## Table of mean nearest-neighbour distance and minimum direct gap for crystals that contain aluminium

Calculations with PBE, performed in VASP 6.6.1, provide the mean nearest-neighbour distance and minimum direct gap of the 19 crystals that contain aluminium shown below. The chemical formula fixes the mean atomic mass, so this quantity requires no calculation.

<table>
<tr><th>crystal</th><th>structure</th><th>mean atomic mass (u)</th><th>mean nearest-neighbour distance (Å)</th><th>minimum direct gap (eV)</th></tr>
<tr><td>Al3BN4</td><td>P3m1</td><td>18.5</td><td>1.7701</td><td>4.2</td></tr>
<tr><td>LiZnAlF6</td><td>P-31c</td><td>23.7</td><td>1.8815</td><td>5.7</td></tr>
<tr><td>YAl4BN6</td><td>P3m1</td><td>24.3</td><td>1.8527</td><td>2.8</td></tr>
<tr><td>YSc2Al2N5</td><td>Cm</td><td>30.3</td><td>2.1114</td><td>1.4</td></tr>
<tr><td>KAlMo2O8</td><td>P-3m1</td><td>32.2</td><td>1.8787</td><td>3.9</td></tr>
<tr><td>ScAlP2</td><td>P3m1</td><td>33.5</td><td>2.4301</td><td>1.8</td></tr>
<tr><td>Sc3AlInN5</td><td>Cm</td><td>34.7</td><td>2.1813</td><td>1.5</td></tr>
<tr><td>Al3BiAs2O12</td><td>C2</td><td>35.1</td><td>1.7481</td><td>1.8</td></tr>
<tr><td>AlGaCu2O4</td><td>P-6m2</td><td>36.0</td><td>1.9021</td><td>1.8</td></tr>
<tr><td>Al4SbP3</td><td>R3m</td><td>40.3</td><td>2.4152</td><td>0.6</td></tr>
<tr><td>SrHfAl2O6</td><td>P4/mmm</td><td>41.6</td><td>1.9905</td><td>2.7</td></tr>
<tr><td>Al3Ga2As2P3</td><td>Cm</td><td>46.3</td><td>2.4060</td><td>1.7</td></tr>
<tr><td>AlCuW2O8</td><td>P2</td><td>48.9</td><td>1.8903</td><td>0.7</td></tr>
<tr><td>Al3BAs4</td><td>Pm</td><td>48.9</td><td>2.2949</td><td>0.5</td></tr>
<tr><td>LuAl2BiO6</td><td>R32</td><td>53.4</td><td>1.9878</td><td>2.6</td></tr>
<tr><td>AlGaSbP</td><td>R3m</td><td>62.4</td><td>2.4687</td><td>0.3</td></tr>
<tr><td>AlIn2As2P</td><td>I-4m2</td><td>72.9</td><td>2.5422</td><td>0.4</td></tr>
<tr><td>Al3InSb4</td><td>Pmm2</td><td>85.4</td><td>2.7156</td><td>0.7</td></tr>
<tr><td>AlAgTeSe</td><td>Cc</td><td>85.4</td><td>2.5535</td><td>1.0</td></tr>
</table>

Crystals with a larger mean nearest-neighbour distance generally have a smaller minimum direct gap. The tendency does not hold for ScAlP2 and AlCuW2O8: ScAlP2 has the larger mean nearest-neighbour distance of the two, 2.4301 Å against 1.8903 Å, but its minimum direct gap, 1.8 eV, is larger than that of AlCuW2O8, 0.7 eV.